The density and volume per atom listed here for 9 crystals of space group P6_3mc are calculated values. We obtained them with PET-OMat-S+D3(BJ) in UPET.

| crystal | density (g/cm³) | volume per atom (Å³) |
|---|---|---|
| GaS | 3.94 | 21.4 |
| GaSe | 5.03 | 24.5 |
| Ga2InAs3 | 5.34 | 24.8 |
| GaTe | 5.49 | 29.8 |
| MoTeS | 6.97 | 20.3 |
| Hg3AsSe3SI | 7.15 | 27.7 |
| PtS2 | 7.82 | 18.4 |
| HgSe | 7.86 | 29.5 |
| HgO | 9.92 | 18.1 |

Knowing the density of a crystal in this table tells you little about its volume per atom. To get the density, divide the mean atomic mass (in u) by the volume per atom (in Å³) and multiply by 1.6605. The result is in g/cm³.